We begin with a table of 10 crystals of three elements and their volume per atom and transverse speed of sound. The values come from calculations with PBEsol, carried out in the unnamed plane-wave code. The mean atomic mass in the table is not a result of the calculations. It follows directly from the formula.

| crystal | structure | mean atomic mass (u) | volume per atom (Å³) | transverse speed of sound (km/s) |
|---|---|---|---|---|
| SnSiO4 | P-42_1m | 35.13 | 9.887 | 4.7 |
| Li2GeSe3 | Cm | 53.90 | 23.229 | 1.3 |
| TaVN2 | Pmm2 | 64.98 | 9.566 | 4.8 |
| VAl2Mo5 | P-4m2 | 73.08 | 14.642 | 3.9 |
| TiNbGe2 | Amm2 | 71.51 | 16.188 | 2.4 |
| Sn6Te5Se | C2/m | 119.10 | 30.266 | 2.1 |
| Lu3YO6 | R3 | 70.98 | 13.625 | 2.9 |
| Al6As5P | Cm | 47.29 | 22.423 | 3.4 |
| AlCu2Pt | I-4m2 | 87.29 | 12.857 | 2.3 |
| LiCoO2 | R-3m | 24.47 | 7.897 | 4.2 |

Crystals with a larger volume per atom tend to have a lower transverse speed of sound. We should not read too much into this tendency. For Al6As5P the volume per atom is 22.423 Å³ and for AlCu2Pt it is 12.857 Å³, so Al6As5P has the larger volume per atom. Its transverse speed of sound, however, is higher, at 3.4 km/s against 2.3 km/s. Among the crystals in the table, TaVN2 has the highest transverse speed of sound (4.8 km/s), and Li2GeSe3 has the lowest transverse speed of sound (1.3 km/s). The mean transverse speed of sound is 3.9 km/s for the 3 crystals that contain oxygen, and 2.9 km/s for those that do not.